### Band gaps across crystals that contain nitrogen

We look at 10 crystals that contain nitrogen. Their band gaps were calculated with r2SCAN+rVV10. The code was the unnamed code. Mean atomic mass comes from the formula alone. No calculation is needed.

| crystal | structure | band gap (eV) | mean atomic mass (u) |
|---|---|---|---|
| GdN | rock salt | 0.0 | 85.6 |
| LaN | rock salt | 0.1 | 76.5 |
| CrN | Pmmn | 0.3 | 33.0 |
| ZnSnN2 | Pna2_1 | 0.5 | 53.0 |
| LaTiO2N | Pmma | 1.1 | 46.6 |
| GaN | rock salt | 1.2 | 41.9 |
| Al2GaN3 | Imm2 | 3.8 | 27.6 |
| Be3N2 | P6_3/mmc | 4.0 | 11.0 |
| BN | R3m | 4.6 | 12.4 |
| BN | zinc blende | 5.0 | 12.4 |

The band gap ranges from 0.0 eV for GdN to 5.0 eV for BN (zinc blende). Sort the crystals by mean atomic mass. The band gap then mostly falls along the list. So a higher mean atomic mass tends to go with a smaller band gap. The tendency does not hold for LaTiO2N and CrN. The mean atomic mass is 46.6 u for LaTiO2N and 33.0 u for CrN. The band gap is 1.1 eV for LaTiO2N and 0.3 eV for CrN, so larger for LaTiO2N.